## Net spin moments per atom of crystals of three elements

Using VASP 6.6.1 with PBEsol, the net spin moments per atom were calculated for 16 crystals of three elements. The table below shows what came out. Unlike the other columns, the mean atomic mass needs no calculation of this kind. We can work it out from the formula alone.

```
crystal            mean atomic mass (u)  net moment per atom (μB)
LiGdSe2 (R-3m)                       81                      1.75
Fe2NiPt (R-3m)                       91                      1.59
Co12Pd3Ir (P-6m2)                    76                      1.33
Co2NiPd (Pmmm)                       71                      1.13
LaCo4Ni (Cmmm)                       72                      0.95
Co4Ni5Cu3 (Pmm2)                     60                      0.77
CrGe2Se3 (Immm)                      72                      0.67
CrMoN2 (R-3m)                        44                      0.65
KNiF3 (I4/mcm)                       31                      0.40
TiVBe4 (F-43m)                       22                      0.37
Ba3Ru2O7 (I4/mmm)                    61                      0.19
YCrO4 (I4_1/a)                       34                      0.17
CrFeSi2 (P2_1)                       41                      0.16
V2Ni9W (R3m)                         68                      0.05
LiFeS2 (C2/m)                        32                      0.00
MnNi3O4 (P2/m)                       37                      0.00
```

There is a tendency in the table: where the net spin moment per atom is larger, the mean atomic mass is usually higher as well. It is a tendency, not a strict law, so some crystals may not follow it. One exception is given by KNiF3 and V2Ni9W, with values of net spin moment per atom of 0.40 μB and 0.05 μB and values of mean atomic mass of 31 u and 68 u. Here the crystal with the larger net spin moment per atom, KNiF3, has the lower mean atomic mass.